### Defect formation energy and gap between filled and empty levels of point defects in crystals that contain zinc

The defect formation energy and gap between filled and empty levels shown below were computed for 19 point defects in crystals that contain zinc using PBEsol in Quantum ESPRESSO 7.5.

| crystal | crystal structure | defect | defect formation energy (eV) | gap between filled and empty levels (eV) |
|---|---|---|---|---|
| Zn3TeSeS | P3m1 | S-on-Se antisite, cell of 24 atoms | -0.22 | 0.28 |
| ZnCd3Te3Se | R3m | Cd-on-Zn antisite, cell of 32 atoms | 0.01 | 0.35 |
| MgZn3O4 | Pm-3m | Zn vacancy, cell of 31 atoms | 3.78 | 0.00 |
| Zn2GaCuS4 | I-42m | Ga-on-Cu antisite, cell of 32 atoms | 1.79 | 0.49 |
| ZnGa2O4 | spinel | O vacancy, cell of 27 atoms | 4.95 | 1.19 |
| Zn2SeS | P-4m2 | S vacancy, cell of 31 atoms | 3.73 | 1.92 |
| ZnCdSn2O6 | R3 | O vacancy (4-fold site), cell of 39 atoms | 3.42 | 1.22 |
| InGaZnO4 | R3m | Li interstitial, cell of 29 atoms | -0.08 | 0.00 |
| Zn2Cd2Se3S | Pm | S-on-Se antisite (site 3 of 3), cell of 32 atoms | -0.12 | 0.82 |
| Zn2Cd4Se3S3 | P3m1 | Se vacancy (next to 4 Cd), cell of 35 atoms | 2.23 | 0.76 |
| Mg3ZnTe2S2 | Cmm2 | Te vacancy, cell of 31 atoms | 2.93 | 1.50 |
| MgZnCdO3 | P3m1 | Zn-on-Mg antisite (site 2 of 2), cell of 36 atoms | 2.38 | 0.20 |
| ZnO | wurtzite | H interstitial, cell of 37 atoms | 0.97 | 0.00 |
| LiNbZnO4 | P4_122 | Zn vacancy, cell of 27 atoms | 6.38 | 0.00 |
| ZnCdW2O8 | P2 | W vacancy (6-fold site), cell of 23 atoms | 17.11 | 0.00 |
| ZnSnN2 | R3m | H interstitial, cell of 29 atoms | -0.31 | 0.00 |
| Ba2ZnGe2O7 | P-42_1m | Ge interstitial, cell of 25 atoms | 3.01 | 2.05 |
| Mg3Zn2O5 | R-3m | Zn vacancy, cell of 39 atoms | 5.37 | 0.00 |
| ZnAlGaO4 | R3m | O vacancy (next to 1 Ga and 3 Zn), cell of 27 atoms | 3.59 | 1.49 |

The defect formation energy ranges from -0.31 eV for the H interstitial in ZnSnN2 to 17.11 eV for the W vacancy in ZnCdW2O8. Knowing the gap between filled and empty levels of a crystal in this set says little about its defect formation energy.